Calculated Fermi velocity, elastic constant C11, elastic constant C12 and mean nearest-neighbour distance for crystals with the fluorite structure

Calculations with LDA in SIESTA supplied the Fermi velocity, elastic constant C11, elastic constant C12 and mean nearest-neighbour distance shown for the 6 crystals with the fluorite structure in this table.

```
crystal  mean Fermi velocity (×10⁵ m/s)  C11 (GPa)  C12 (GPa)  mean nearest-neighbour distance (Å)
ZrSe2                             3.272     173.41         62                                 2.81
PtPb2                             8.915     131.18         70                                 2.89
AuSb2                            11.338     108.99         83                                 2.92
PtSn2                             9.360     150.81         88                                 2.79
IrSn2                             7.579     207.55        117                                 2.73
IrSi2                             8.277     213.30        182                                 2.45
```

Sorting the table by elastic constant C11 shows the mean nearest-neighbour distance changing in the opposite direction in most cases, if not in all. Not every pair follows it, however. For ZrSe2 the elastic constant C11 is 173.41 GPa and for PtSn2 it is 150.81 GPa, so ZrSe2 has the higher elastic constant C11, but its mean nearest-neighbour distance of 2.81 Å is larger than the 2.79 Å found for PtSn2. The mean nearest-neighbour distance ranges from 2.45 Å for IrSi2 to 2.92 Å for AuSb2.